**Formation energy and volume per atom of crystals of space group P-6m2 that contain molybdenum**

Calculated with PBE in GPAW: formation energy and volume per atom of 15 crystals of space group P-6m2 that contain molybdenum. PBE usually gives volumes slightly larger than measured, and so densities slightly too low.

| crystal | formation energy (eV/atom) | volume per atom (Å³) |
|---|---|---|
| MnAl9HgMo | -0.03 | 17.0 |
| TaMo3As4 | -0.30 | 16.7 |
| Al9CdFeMo | -0.06 | 16.6 |
| TiCu2Mo | 0.22 | 14.3 |
| Ni4WMo3 | 0.14 | 13.5 |
| NbNi6Mo | -0.18 | 12.1 |
| AlMoC2 | 0.17 | 11.6 |
| Co6WMo | -0.08 | 11.6 |
| HfMo2N3 | -0.65 | 10.7 |
| WMo2C3 | -0.20 | 10.4 |
| TaMoB4 | -0.55 | 9.5 |
| VMoN2 | -0.61 | 9.4 |
| WMoB4 | -0.39 | 9.2 |
| VMoB4 | -0.54 | 8.8 |
| CrMoB4 | -0.42 | 8.5 |

Volume per atom and formation energy tend to rise together. A larger volume per atom usually comes with a higher formation energy. TaMo3As4 and AlMoC2 go against this. TaMo3As4 has the larger volume per atom (16.7 Å³ against 11.6 Å³), yet its formation energy is lower: -0.30 eV/atom against 0.17 eV/atom. TiCu2Mo has the highest formation energy in the table, 0.22 eV/atom. HfMo2N3 has the lowest, -0.65 eV/atom.